# Calculated formation energy and Fermi velocity of crystals that contain lanthanum

The table below holds the formation energy and Fermi velocity for 9 crystals that contain lanthanum. All values are computed with PBE in VASP.

```
crystal,structure,formation energy (eV/atom),mean Fermi velocity (×10⁵ m/s)
LaY,NiAs type,0.040,2.70
Sr2LaIn,Heusler,0.032,2.27
LaSm,R-3m,0.021,1.06
LaY,R-3m,0.006,3.30
La2AlCu,P4/mmm,-0.249,3.21
Li2LaGa,Heusler,-0.276,3.57
La2CuSi,P4/mmm,-0.336,3.38
LaAu3,P4/mmm,-0.514,6.49
LaTiPt2,Heusler,-0.640,3.00
```

In this table LaAu3 reaches the highest Fermi velocity, 6.49 ×10⁵ m/s, while LaSm has the lowest Fermi velocity, 1.06 ×10⁵ m/s. Most crystals with a higher Fermi velocity come out with a lower formation energy. Against this tendency, the formation energy of Li2LaGa (-0.276 eV/atom) is higher than that of LaTiPt2 (-0.640 eV/atom), although Li2LaGa has a higher Fermi velocity (3.57 ×10⁵ m/s against 3.00 ×10⁵ m/s). I see the same kind of exception for LaY (NiAs type) and LaSm. With 2.70 ×10⁵ m/s, LaY (NiAs type) has a higher Fermi velocity than LaSm with 1.06 ×10⁵ m/s, but its formation energy of 0.040 eV/atom is higher than the 0.021 eV/atom of LaSm.